Below are 12 crystals that contain carbon. For each one, the table shows the shear modulus and maximum zone-centre phonon frequency without LO shift that come out of our MACE-MPA-0 calculations in MACE 0.3.16.

| crystal | structure | shear modulus (GPa) | max. phonon at Γ, no LO shift (cm⁻¹) |
|---|---|---|---|
| ZrHf2CN2 | I4mm | 169 | 544.66 |
| Zr6AlSiC4 | P-6m2 | 115 | 587.85 |
| MgAlNi6C2 | P4/mmm | 59 | 597.42 |
| Zr4AlC3 | P6_3/mmc | 126 | 623.13 |
| ZrTa4C5 | Immm | 218 | 641.67 |
| Ti4VCN4 | Immm | 188 | 642.84 |
| Al8Si3C3 | Cm | 28 | 678.48 |
| Mo6C5 | C2/m | 106 | 707.91 |
| Ti2Ta3NbC6 | C2 | 215 | 723.10 |
| Hf2Ta3NbC6 | Cm | 222 | 726.14 |
| TaVBe2C2 | P-6m2 | 215 | 786.60 |
| SrC2 | I4/mmm | 19 | 1875.75 |

If we plot shear modulus against maximum zone-centre phonon frequency without LO shift for these crystals, we get no clear pattern. Hf2Ta3NbC6 has the highest shear modulus in the table, 222 GPa, and SrC2 has the lowest, 19 GPa.